# Calculated volume per atom and density for crystals with the wurtzite structure

7 crystals with the wurtzite structure. Columns: volume per atom and density. Values calculated with PBEsol+SOC, run in the unnamed plane-wave code.

```
crystal  volume per atom (Å³)  density (g/cm³)
CdS                      24.7              4.9
AlN                      10.5              3.3
ZnO                      11.8              5.7
ZnS                      19.2              4.2
GaN                      11.4              6.1
CdSe                     28.1              5.6
MgTe                     33.4              3.8
```

The table gives no clear link between density and volume per atom. Dividing the mean atomic mass (u) by the volume per atom (Å³) and multiplying by 1.6605 yields the density in g/cm³.